Crystals that contain indium: elastic constants C13

Listed: elastic constants C13 of 9 crystals that contain indium, computed with MACE-MPA-0 in MACE. The mean atomic mass is given by the chemical formula alone and was not calculated.

```
crystal     structure  C13 (GPa)  mean atomic mass (u)
GdScIn       P6_3/mmc      21.68                 105.7
GaInTe3           R32      25.81                 113.5
AlGaIn2Se6      P-6m2      32.47                  80.0
In7As6P           R3m      33.83                  91.7
In4As3P           R3m      34.90                  89.4
Ga2In3AsP4        R3m      38.61                  68.3
InBSb2           P3m1      49.18                  92.3
AlIn2AsP2       I-4m2      58.38                  65.6
Y2GaInO6           R3      93.64                  45.8
```

The elastic constant C13 ranges from 21.68 GPa for GdScIn to 93.64 GPa for Y2GaInO6. A higher mean atomic mass mostly goes with a lower elastic constant C13 here. Compare InBSb2 (mean atomic mass 92.3 u, elastic constant C13 49.18 GPa) with AlGaIn2Se6 (mean atomic mass 80.0 u, elastic constant C13 32.47 GPa). InBSb2 has the higher mean atomic mass, yet the higher elastic constant C13.